Maximum zone-centre phonon frequency without LO shift, lattice parameter c, elastic constant C11 and linear thermal expansion coefficient at 300 K of selected crystals of the NiAs type

Calculation setup: PBEsol, code Quantum ESPRESSO. The table gives maximum zone-centre phonon frequency without LO shift, lattice parameter c, elastic constant C11 and linear thermal expansion coefficient at 300 K for 8 crystals of the NiAs type.

| crystal | max. phonon at Γ, no LO shift (cm⁻¹) | c (Å) | C11 (GPa) | linear thermal expansion at 300 K (×10⁻⁶/K) |
|---|---|---|---|---|
| AlRh | 370.99 | 7.843 | 278.96 | 9.8 |
| TiS | 361.70 | 6.406 | 226.27 | 9.9 |
| NiAs | 298.21 | 4.957 | 214.09 | 11.7 |
| VAs | 310.38 | 6.532 | 202.67 | 9.3 |
| RhTe | 206.65 | 5.615 | 195.83 | 11.1 |
| PtSn | 191.68 | 5.438 | 187.59 | 9.3 |
| TiAs | 283.72 | 6.062 | 177.69 | 8.0 |
| AlAg | 280.22 | 8.803 | 137.47 | 18.0 |

Sorting by elastic constant C11 roughly sorts by maximum zone-centre phonon frequency without LO shift as well, with a higher elastic constant C11 usually meaning a higher maximum zone-centre phonon frequency without LO shift. Compare RhTe with TiAs: elastic constant C11 195.83 GPa against 177.69 GPa, so RhTe has the higher elastic constant C11. Its maximum zone-centre phonon frequency without LO shift, 206.65 cm⁻¹, is still lower than the 283.72 cm⁻¹ of TiAs. The highest elastic constant C11 in the table belongs to AlRh (278.96 GPa), the lowest to AlAg (137.47 GPa).